### Computed minimum direct gaps of crystals that contain aluminium

This table lists the minimum direct gaps of 9 crystals that contain aluminium, as calculated with G0W0@PBEsol in VASP. Structures used here come from an earlier relaxation with PBE. Mean atomic masses in the table follow from the formulas and are not results of the calculations.

| crystal | mean atomic mass (u) | minimum direct gap (eV) |
|---|---|---|
| LiAlO2 (R-3m) | 16 | 9.0 |
| LaYAl2O6 (R32) | 38 | 7.0 |
| AlBN2 (P3m1) | 16 | 6.4 |
| ScAlN2 (P3m1) | 25 | 4.5 |
| ScAl3N4 (P3m1) | 23 | 4.5 |
| ScAlN2 (C2/m) | 25 | 3.5 |
| Sc2AlN3 (P-3m1) | 26 | 3.0 |
| InAlN2 (R3m) | 42 | 1.6 |
| Al2In2SbAs2P (Pm) | 73 | 0.8 |

The largest minimum direct gap in the table belongs to LiAlO2 (9.0 eV), the smallest to Al2In2SbAs2P (0.8 eV). The table shows a tendency for a higher mean atomic mass to go along with a smaller minimum direct gap. Against the tendency, LaYAl2O6 has a higher mean atomic mass than ScAlN2 (P3m1) (38 u against 25 u) and still a minimum direct gap that is larger, 7.0 eV against 4.5 eV.